Electron affinity, band gap and ionisation energy calculated for sheets that contain tin

This table records the calculated electron affinity, band gap and ionisation energy for 10 sheets that contain tin. All calculations were done with HSE06 in VASP. The geometries came from an earlier relaxation with r2SCAN.

```
crystal,electron affinity (eV),band gap (eV),ionisation energy (eV)
Pt2SnTe6,4.3,0.852,5.109
Pt2SnTe4S2,4.1,1.604,5.726
Pt2SnSe6,4.3,1.770,6.035
Pt2SnTe2Se2S2,4.2,1.927,6.081
SnSe2,5.1,1.514,6.582
Pt2SnS6,4.4,2.391,6.800
HfSn3Se2S6,5.6,1.278,6.846
TiSnS4,6.1,0.916,7.003
ZrSnS4,6.0,1.193,7.239
SnO2,5.2,4.381,9.586
```

The ionisation energy ranged from 5.109 eV for Pt2SnTe6 to 9.586 eV for SnO2, so these two crystals had the lowest and the highest ionisation energy in the set. Crystals with a higher ionisation energy mostly had a larger electron affinity as well.

The tendency did not hold for SnO2 and TiSnS4. Although the ionisation energy of SnO2 was higher (9.586 eV, compared with 7.003 eV), its electron affinity came out smaller (5.2 eV, compared with 6.1 eV). Pt2SnS6 and HfSn3Se2S6 had nearly the same ionisation energy (6.800 eV and 6.846 eV) but a clearly different electron affinity: 4.4 eV against 5.6 eV.